**Table of density and mean nearest-neighbour distance for crystals that contain platinum**

For 12 crystals that contain platinum I calculated the density and mean nearest-neighbour distance with SevenNet-l3i5, running the calculations in SevenNet. The table lists the results. The column with the mean atomic mass comes from the formulas, not from the calculations.

| crystal | structure | density (g/cm³) | mean atomic mass (u) | mean nearest-neighbour distance (Å) |
|---|---|---|---|---|
| GdCdHgPt | F-43m | 12.5 | 166 | 3.07 |
| In2Pt10TeC | Pmmm | 16.4 | 166 | 2.53 |
| NiPt2IrGe2 | P-4m2 | 14.6 | 131 | 2.46 |
| CoPt | WC type | 15.4 | 127 | 2.66 |
| CoPt | CsCl type | 15.5 | 127 | 2.60 |
| La2AlPtSn2 | Imm2 | 7.6 | 123 | 2.88 |
| FePd2Pt | Pmmm | 13.1 | 116 | 2.68 |
| FePd2Pt | Fmmm | 13.2 | 116 | 2.69 |
| CoPt2W2Si4 | P3m1 | 10.8 | 103 | 2.43 |
| HfNi3PtSi | P3m1 | 11.8 | 96 | 2.42 |
| TiPtSi | Pnma | 10.0 | 90 | 2.49 |
| Fe8Co7Pt | P4/mmm | 9.8 | 66 | 2.41 |

I see a tendency for crystals with a higher mean atomic mass to have a higher density too, with some exceptions. Against this tendency, the density of La2AlPtSn2 (7.6 g/cm³) is lower than that of HfNi3PtSi (11.8 g/cm³), although La2AlPtSn2 has a higher mean atomic mass (123 u against 96 u).

Although its atoms are heavier, La2AlPtSn2 is less dense than HfNi3PtSi. Its volume per atom is 26.763 Å³, compared with 13.583 Å³ for HfNi3PtSi. Density is the mean atomic mass over the volume per atom, so the larger volume accounts for the difference. Of all the crystals here, In2Pt10TeC has the highest density (16.4 g/cm³) and La2AlPtSn2 the lowest density (7.6 g/cm³).

Whether each of these crystals can be made is not something these calculations can tell. A few exist only on paper.